# Crystals of three elements and their calculated densities of states near the Fermi level

The densities of states near the Fermi level given here for 19 crystals of three elements were obtained by calculation, with PBE+rVV10L as the method and VASP 6.6.1 as the code. A prior relaxation with PBEsol provided the crystal structures on which these calculations are based. No calculation is needed for the mean atomic mass, since it follows from the formula alone.

| crystal | mean atomic mass (u) | DOS within 0.2 eV of the Fermi level (states/eV per atom) |
|---|---|---|
| TlPt5Si (P4/mmm) | 172.55 | 0.46 |
| ZrTaSi2 (Pmc2_1) | 82.09 | 0.42 |
| CuAgO4 (Amm2) | 39.24 | 0.72 |
| GePb5C4 (R3m) | 115.67 | 0.19 |
| TaNbN (P4/nmm) | 95.95 | 0.54 |
| ZrTaSi4 (F222) | 64.09 | 0.22 |
| Ta3WC4 (R-3m) | 96.84 | 0.34 |
| NiAgO4 (Amm2) | 38.43 | 0.50 |
| Sc2AlSb3 (P-6m2) | 80.36 | 0.32 |
| Pd4GeSn (P-6m2) | 102.84 | 0.46 |
| BaCd2S3 (Cmmm) | 76.39 | 0.10 |
| Ti4SiGe3 (Cm) | 54.68 | 0.83 |
| LaFeO3 (R-3c) | 48.55 | 0.54 |
| Si5Ge2C (Pmm2) | 37.21 | 0.05 |
| TiWO4 (Cmmm) | 49.28 | 0.59 |
| ZrTiSi2 (Pmc2_1) | 48.82 | 0.29 |
| BaCoO3 (P6_3/mmc) | 48.85 | 0.48 |
| TiVO4 (Cmmm) | 27.13 | 0.47 |
| TaWO5 (Amm2) | 63.54 | 0.45 |

Within this set of crystals, the mean atomic mass does not depend on the density of states near the Fermi level in any evident manner. A mean density of states near the Fermi level of 0.19 states/eV per atom is found for the 3 crystals that contain carbon, and one of 0.46 states/eV per atom for the remaining crystals. The highest density of states near the Fermi level in this set belongs to Ti4SiGe3 (0.83 states/eV per atom), and the lowest density of states near the Fermi level belongs to Si5Ge2C (0.05 states/eV per atom).